What follows is a table of band gaps for 8 crystals that contain germanium, computed with PBE in Quantum ESPRESSO 7.5. The crystal structures themselves had been relaxed beforehand with a different method, PBEsol. Only the mean atomic mass is not a calculated value here. It is taken from the formula of each crystal.

| crystal | structure | band gap (eV) | mean atomic mass (u) |
|---|---|---|---|
| NbCo6Si3Ge3 | P6mm | 0.000 | 58 |
| GePb5C2 | R3m | 0.000 | 142 |
| CuGe2 | Fmmm | 0.000 | 70 |
| Au2Ge2Te5 | P3m1 | 0.000 | 131 |
| MgGeN2 | R3m | 0.280 | 31 |
| Si5Ge | P-3m1 | 0.350 | 36 |
| Si7Ge | Amm2 | 0.500 | 34 |
| ZrHfSiGeO8 | I-4m2 | 4.970 | 42 |

The band gap and the mean atomic mass mostly move in opposite directions here, with a larger band gap usually meaning a lower mean atomic mass. The tendency does not hold for ZrHfSiGeO8 and MgGeN2. Although ZrHfSiGeO8 has a larger band gap (4.970 eV against 0.280 eV), its mean atomic mass (42 u) is higher than that of MgGeN2 (31 u).